Calculated cohesive energy and band gap for crystals of three elements

This table lists the cohesive energy and band gap of 6 crystals of three elements. The values were calculated with PBE+D3(BJ) in the unnamed plane-wave code. Unlike the other values, the mean atomic mass is not a result of the calculations. It is taken from the formula.

| crystal | structure | cohesive energy (eV/atom) | band gap (eV) | mean atomic mass (u) |
|---|---|---|---|---|
| GeSb2Te4 | R-3m | 3.12 | 0.10 | 118.1 |
| LiInTe2 | chalcopyrite | 3.11 | 1.53 | 94.2 |
| HfSiO4 | I4_1/amd | 7.25 | 5.40 | 45.1 |
| ZnSnN2 | Pna2_1 | 3.92 | 0.17 | 53.0 |
| Ge2Sb2Te5 | Cm | 3.24 | 0.03 | 114.1 |
| MgO2H2 | P-3m1 | 4.30 | 4.51 | 11.7 |

The band gap ranges from 0.03 eV for Ge2Sb2Te5 to 5.40 eV for HfSiO4. In most cases, a higher mean atomic mass goes with a smaller band gap. Comparing GeSb2Te4 and Ge2Sb2Te5 shows an exception. The mean atomic mass is higher for GeSb2Te4 (118.1 u) than for Ge2Sb2Te5 (114.1 u). The band gap, however, is larger for GeSb2Te4 (0.10 eV) than for Ge2Sb2Te5 (0.03 eV). A mean band gap of 0.55 eV is found for the 3 crystals that contain tellurium. The remaining crystals give a mean of 3.36 eV.